Let us work through a set of 7 point defects in crystals that contain carbon. Their density of states near the Fermi level, change in volume per atom and distance to the site's neighbours were calculated with CP2K 2026.2 at the PBEsol level and are listed below.

| crystal | crystal structure | defect | DOS within 0.4 eV of the Fermi level (states/eV per atom) | change in volume (%) | mean distance to neighbours (Å) |
|---|---|---|---|---|---|
| Si5C | P-6m2 | As-doped, cell of 36 atoms | 0.18 | 0.7 | 2.367 |
| ZrHf2C2N | P3m1 | 25% Sn, +2.4% biaxial strain in the (0001) plane | 0.22 | 1.1 | 2.428 |
| HfTa2C3 | P2/m | 25% Nb | 0.28 | 0.4 | 2.264 |
| Ta3CN2 | Amm2 | 5.56% Bi | 0.28 | 1.9 | 2.363 |
| TaC | rock salt | Sc-doped, cell of 54 atoms | 0.29 | 0.2 | 2.246 |
| TaSiC2 | P3m1 | 16.7% Al | 0.30 | 1.5 | 2.000 |
| Nb2AsC | P6_3/mmc | 25% N | 0.39 | -0.4 | 2.187 |

Reading down the density of states near the Fermi level column, Nb2AsC with 25% N has the highest value at 0.39 states/eV per atom, and As-doped Si5C has the lowest at 0.18 states/eV per atom. In most rows, the density of states near the Fermi level is lower when the distance to the site's neighbours is larger. This is a tendency rather than a strict rule. An exception appears with ZrHf2C2N with 25% Sn and As-doped Si5C. Although ZrHf2C2N with 25% Sn has the larger distance to the site's neighbours (2.428 Å against 2.367 Å), its density of states near the Fermi level of 0.22 states/eV per atom is higher than the 0.18 states/eV per atom of As-doped Si5C. The distance to the site's neighbours alone does not settle the density of states near the Fermi level. For As-doped Si5C and Ta3CN2 with 5.56% Bi, the distance to the site's neighbours is 2.367 Å and 2.363 Å, nearly equal, but the density of states near the Fermi level is 0.18 states/eV per atom and 0.28 states/eV per atom.